Calculated maximum atomic spin moment and density of states near the Fermi level for point defects in crystals that contain platinum

This memo covers 11 point defects in crystals that contain platinum. For each one the table gives maximum atomic spin moment and density of states near the Fermi level, as calculated with LDA in SIESTA 5.4.2. Structural relaxation was done separately and earlier, with PBEsol.

\begin{tabular}{lrrrr}
\hline
crystal & crystal structure & defect & max. spin moment of an atom (μB) & DOS within 0.4 eV of the Fermi level (states/eV per atom) \\
\hline
Ni2Pt & P-3m1 & 25\% Ag, −3\% biaxial strain in the (0001) plane & 0.70 & 1.22 \\
CoPt & P4/mmm & 12.5\% Ir & 1.70 & 1.37 \\
Co2Pt & CdI2 type & 11.1\% Cu & 1.73 & 1.06 \\
Co4PdPt3 & Cmmm & 8.33\% Ni & 1.76 & 1.27 \\
Fe6Co2Ni3Pt & Amm2 & 8.33\% Ru & 2.54 & 1.21 \\
FeCo3Ni3Pt & Pmm2 & 8.33\% Ir & 2.63 & 1.23 \\
FeNi6Pt & P4/mmm & Ni vacancy (next to 8 Ni and 4 Pt), cell of 31 atoms & 2.78 & 1.24 \\
Fe2PdPt & Cmmm & 25\% Au & 2.83 & 0.79 \\
FeCoNiPt & Pmmm & 25\% Pd & 2.88 & 0.90 \\
FeNiPdPt & Pmmm & 25\% Co & 2.99 & 0.92 \\
MnPtSb & P4\_2/mmc & 12.5\% Cu & 4.00 & 0.51 \\
\hline
\end{tabular}

In most cases a larger maximum atomic spin moment goes along with a lower density of states near the Fermi level. The Ni vacancy in FeNi6Pt and Co2Pt with 11.1% Cu are a case where it does not hold. The Ni vacancy in FeNi6Pt has 2.78 μB for maximum atomic spin moment and Co2Pt with 11.1% Cu has 1.73 μB, yet the density of states near the Fermi level of the Ni vacancy in FeNi6Pt is higher, at 1.24 states/eV per atom against 1.06 states/eV per atom. A further case is Co4PdPt3 with 8.33% Ni. With 1.76 μB, it has the larger maximum atomic spin moment compared with 0.70 μB for Ni2Pt with 25% Ag, yet its density of states near the Fermi level of 1.27 states/eV per atom is higher than the 1.22 states/eV per atom found for Ni2Pt with 25% Ag.